Mean nearest-neighbour distance, density of states near the Fermi level and Fermi velocity of crystals that contain palladium

The mean nearest-neighbour distance, density of states near the Fermi level and Fermi velocity of 12 crystals that contain palladium were calculated with VASP 6.6.1 at the r2SCAN level and are collected in the table. The mean atomic mass follows from the formula alone and needs no calculation.

| crystal | mean nearest-neighbour distance (Å) | DOS within 0.2 eV of the Fermi level (states/eV per atom) | mean atomic mass (u) | mean Fermi velocity (×10⁵ m/s) |
|---|---|---|---|---|
| YInPd (half-Heusler) | 2.879 | 1.38 | 103.38 | 2.80 |
| TaPd (CsCl type) | 2.784 | 1.25 | 143.69 | 4.01 |
| PdGe (NiAs type) | 2.566 | 0.37 | 89.53 | 8.92 |
| PdTe2 (CdI2 type) | 2.719 | 0.45 | 120.54 | 6.50 |
| InAuPdSn (F-43m) | 2.965 | 0.51 | 134.23 | 7.65 |
| AlCuPd2 (Heusler) | 2.605 | 0.40 | 75.84 | 7.67 |
| PdSe (P4_2/mmc) | 2.450 | 0.30 | 92.70 | 2.29 |
| PdH (rock salt) | 2.053 | 0.23 | 53.71 | 7.93 |
| Zn2AlPd (F-43m) | 2.642 | 0.19 | 66.04 | 13.52 |
| NiPd2Sn (Heusler) | 2.697 | 0.56 | 97.56 | 6.19 |
| AuPd2Sn (Heusler) | 2.799 | 0.37 | 132.13 | 9.91 |
| PdSi (P4/nmm) | 2.449 | 0.23 | 67.25 | 7.68 |

The Fermi velocity generally runs against the density of states near the Fermi level: where one is higher, the other is usually lower. The tendency does not hold for InAuPdSn against PdSe: the density of states near the Fermi level is higher for InAuPdSn (0.51 states/eV per atom against 0.30 states/eV per atom), whereas its Fermi velocity is higher (7.65 ×10⁵ m/s against 2.29 ×10⁵ m/s). Of these crystals, Zn2AlPd has the highest Fermi velocity, at 13.52 ×10⁵ m/s, whilst PdSe has the lowest Fermi velocity, at 2.29 ×10⁵ m/s.